**Calculated formation energy and minimum optical phonon frequency of crystals that contain magnesium**

Calculations with SevenNet-0, carried out in SevenNet, gave the formation energy and minimum optical phonon frequency of 9 crystals that contain magnesium shown in the table.

| crystal | structure | formation energy (eV/atom) | min. optical phonon at Γ (cm⁻¹) |
|---|---|---|---|
| Mg3CdO4 | Cm | -2.23 | 91 |
| Mg4Zn4Se3S5 | R3m | -1.04 | 28 |
| MgPbSeS | P-6m2 | -0.84 | 26 |
| MgZn5Cd2S8 | P3m1 | -0.82 | 25 |
| MgMn5Se3S3 | P3m1 | -0.59 | 29 |
| Ba4MgCdSn2 | R-3m | -0.49 | 28 |
| MgHg3Se2S2 | Amm2 | -0.43 | 20 |
| Mg2Ni3B | R-3m | -0.26 | 43 |
| MgCuBi | half-Heusler | -0.12 | 117 |

In this set of crystals, the minimum optical phonon frequency varied without any apparent dependence on the formation energy. Averaged over the 3 crystals that contain cadmium, the formation energy was -1.18 eV/atom, whereas the average over the rest was -0.55 eV/atom. The formation energy was highest for MgCuBi (-0.12 eV/atom) and lowest for Mg3CdO4 (-2.23 eV/atom).